## Formation energy and Young's modulus for crystals that contain germanium

This data set lists the formation energy and Young's modulus of 6 crystals that contain germanium. All values were calculated with PET-OMat-S in UPET.

```
crystal      structure  formation energy (eV/atom)  Young's modulus (GPa)
SiGe6Sn5          P31m                      0.0432                     81
Li4Ga4SiGe3      P-43m                     -0.2145                     88
MoSiGe          Pmn2_1                     -0.2426                    267
VSiGe           P4/nmm                     -0.2426                    237
HfTiSiGe            Pm                     -0.6714                    192
LaIr3SiGe     P6_3/mmc                     -0.7907                    248
```

Across the set, Young's modulus ranges from 81 GPa for SiGe6Sn5 to 267 GPa for MoSiGe. In most cases, the entries with a higher formation energy are those with a lower Young's modulus. MoSiGe and HfTiSiGe go against this tendency. The formation energy of MoSiGe is higher (-0.2426 eV/atom compared with -0.6714 eV/atom), but its Young's modulus, at 267 GPa, is higher than the 192 GPa of HfTiSiGe.